### Surface energy and mean nearest-neighbour distance of films with (11-20) faces

For 8 films with (11-20) faces, the table gives the surface energy and mean nearest-neighbour distance as obtained from PET-OMat-S calculations carried out with UPET 0.3.1.

```
crystal,crystal structure,film,surface energy (J/m²),mean nearest-neighbour distance (Å)
AuPd(11-20),WC type,5.6 Å,1.2,2.74
Li3GaIn(11-20),R3m,4.6 Å,0.6,2.72
Ni2Cu(11-20),CdI2 type,6.3 Å,2.2,2.41
Al2GaP3(11-20),P3m1,3.9 Å,0.7,2.31
TiWPC(11-20),R3m,9.4 Å,1.9,2.19
Y2GaInN4(11-20),R-3m,8.4 Å,1.6,2.14
Si3Ge2C(11-20),P3m1,3.6 Å,0.5,2.09
SiC(11-20),P-6m2,10.8 Å,2.1,1.72
```

No clear trend links the mean nearest-neighbour distance to the surface energy among the entries listed. The largest mean nearest-neighbour distance in the table belongs to AuPd(11-20) (2.74 Å), the smallest to SiC(11-20) (1.72 Å).